Data set: electron affinity, band gap and ionisation energy of films with (10-10) faces that contain selenium

Included here are 9 films with (10-10) faces that contain selenium, each with its electron affinity, band gap and ionisation energy. The calculations were carried out in VASP at the HSE06 level. The calculations use structures previously relaxed with a different method, PBE.

```
crystal,crystal structure,film,electron affinity (eV),band gap (eV),ionisation energy (eV)
Hg2SeS(10-10),P6_3mc,3.8 Å,4.598,1.318,5.92
Pb4SeS3(10-10),R-3m,6.2 Å,4.176,0.821,5.00
Cd2SeS(10-10),–,"8 Å, S at the surface",4.138,2.417,6.55
CdSe(10-10),–,"8 Å, Se at the surface",4.083,2.192,6.28
SnPb2Te2Se(10-10),P-3m1,11.8 Å,3.935,0.800,4.74
Cd2TeSe(10-10),–,"8 Å, Te at the surface",3.825,1.760,5.59
Mg2TeSe(10-10),–,"7 Å, Se at the surface",3.776,2.319,6.09
ZnSe(10-10),wurtzite,10.5 Å,3.618,2.698,6.32
MgZnSe2(10-10),P6_3mc,3.6 Å,3.118,3.526,6.64
```

Sorting the table by ionisation energy shows that the band gap is mostly larger where the ionisation energy is higher, though not in every case. The trend does not hold for Hg2SeS(10-10) and Cd2TeSe(10-10). Although Hg2SeS(10-10) has the higher ionisation energy of the two (5.92 eV versus 5.59 eV), its band gap of 1.318 eV is smaller than that of Cd2TeSe(10-10) (1.760 eV). The values of band gap span from 0.800 eV (SnPb2Te2Se(10-10)) up to 3.526 eV (MgZnSe2(10-10)).